Here we collect 11 point defects in crystals that contain niobium. For each one the table gives the substitution energy, distance to the site's neighbours and change in volume per atom, calculated with SevenNet-0 using SevenNet 0.13.0.

<table>
<tr><th>crystal</th><th>crystal structure</th><th>defect</th><th>substitution energy (eV)</th><th>mean distance to neighbours (Å)</th><th>change in volume (%)</th></tr>
<tr><td>TaNbVN3</td><td>P3m1</td><td>Hf-doped, cell of 24 atoms</td><td>-1.022</td><td>2.2357</td><td>0.57</td></tr>
<tr><td>TaNb5N6</td><td>Pmm2</td><td>O-doped, cell of 24 atoms</td><td>-0.767</td><td>2.2886</td><td>-0.08</td></tr>
<tr><td>Nb</td><td>bcc</td><td>W-doped, cell of 32 atoms</td><td>-0.283</td><td>2.8428</td><td>-0.41</td></tr>
<tr><td>K2TaNbO6</td><td>Pmm2</td><td>Hf-doped, cell of 40 atoms</td><td>-0.261</td><td>2.0974</td><td>0.99</td></tr>
<tr><td>NbCr2</td><td>cubic Laves</td><td>Mn-doped, cell of 24 atoms</td><td>-0.120</td><td>2.4825</td><td>-0.45</td></tr>
<tr><td>Nb4AsP3</td><td>Pmm2</td><td>Si-doped, cell of 32 atoms</td><td>0.255</td><td>2.6007</td><td>-0.27</td></tr>
<tr><td>TiNbSi4</td><td>Amm2</td><td>Ta-doped, cell of 30 atoms</td><td>0.438</td><td>2.7040</td><td>0.19</td></tr>
<tr><td>NbSiAs</td><td>P4/nmm</td><td>In-doped, cell of 24 atoms</td><td>1.962</td><td>2.7017</td><td>2.34</td></tr>
<tr><td>TaNbCN</td><td>Amm2</td><td>W-doped, cell of 24 atoms</td><td>2.014</td><td>2.2885</td><td>-0.63</td></tr>
<tr><td>TiNbCN</td><td>R3m</td><td>Mn-doped, cell of 28 atoms</td><td>3.069</td><td>2.2127</td><td>-0.47</td></tr>
<tr><td>LiNbO3</td><td>R-3</td><td>N-doped, cell of 40 atoms</td><td>4.813</td><td>2.1934</td><td>0.95</td></tr>
</table>

We do not see any clear link between change in volume per atom and distance to the site's neighbours for these crystals. Among these crystals, In-doped NbSiAs has the largest change in volume per atom (2.34 %) and W-doped TaNbCN the smallest (-0.63 %). All defects here are neutral. Their energies refer to atoms exchanged with the pure elements.